Calculated defect formation energy and density of states near the Fermi level of point defects in crystals that contain tungsten

Calculated with r2SCAN+D3(BJ) in VASP, the defect formation energy and density of states near the Fermi level of 17 point defects in crystals that contain tungsten are set out below.

| crystal | crystal structure | defect | defect formation energy (eV) | DOS within 0.4 eV of the Fermi level (states/eV per atom) |
|---|---|---|---|---|
| NbWSeS3 | Cm | Nb-on-W antisite (next to 3 S and 3 Se), cell of 24 atoms | -0.926 | 0.46 |
| TaW3Se8 | Pmm2 | Ta-on-W antisite (site 3 of 3), cell of 24 atoms | -0.849 | 0.39 |
| NbW2MoSe8 | P-6m2 | Mo-on-W antisite, cell of 36 atoms | -0.437 | 0.23 |
| NbWSe3S | P3m1 | Se-on-S antisite, cell of 24 atoms | 0.419 | 0.33 |
| TiWMo2S8 | P-6m2 | Ar interstitial, cell of 37 atoms | 1.967 | 0.16 |
| NbWSe4 | P-6m2 | Se vacancy (next to 3 Nb), cell of 23 atoms | 2.488 | 0.22 |
| Ta2WMoS8 | Cm | S vacancy (site 7 of 8), cell of 23 atoms | 3.361 | 0.40 |
| NbW2MoS8 | P3m1 | S vacancy (site 5 of 8), cell of 35 atoms | 3.431 | 0.23 |
| TiWSe2S2 | P-6m2 | S-on-W antisite, cell of 24 atoms | 4.494 | 0.47 |
| NbWSe2S2 | P-6m2 | W vacancy, cell of 23 atoms | 4.867 | 0.64 |
| Nb2WMoSe8 | Pmm2 | Nb vacancy (site 1 of 2), cell of 23 atoms | 5.304 | 0.40 |
| NbWMo2Se8 | Pmm2 | Mo vacancy (site 1 of 2), cell of 23 atoms | 5.614 | 0.55 |
| ZrWMo2S8 | Pmm2 | S-on-Mo antisite (site 2 of 2), cell of 24 atoms | 5.670 | 0.36 |
| NbW3SeS7 | P3m1 | S-on-W antisite (site 2 of 3), cell of 36 atoms | 5.745 | 0.25 |
| NbWS4 | P-6m2 | Nb vacancy, cell of 23 atoms | 6.009 | 0.27 |
| TaWMoS6 | P3m1 | S-on-W antisite, cell of 36 atoms | 6.454 | 0.33 |
| TaW3S8 | Pmm2 | W vacancy (site 3 of 3), cell of 23 atoms | 6.551 | 0.49 |

The density of states near the Fermi level ranges from 0.16 states/eV per atom for the Ar interstitial in TiWMo2S8 to 0.64 states/eV per atom for the W vacancy in NbWSe2S2. Judged from this table, defect formation energy and density of states near the Fermi level are not related in any obvious manner. Only neutral defects are included, and their energies are stated relative to the pure elements as the source and sink of atoms.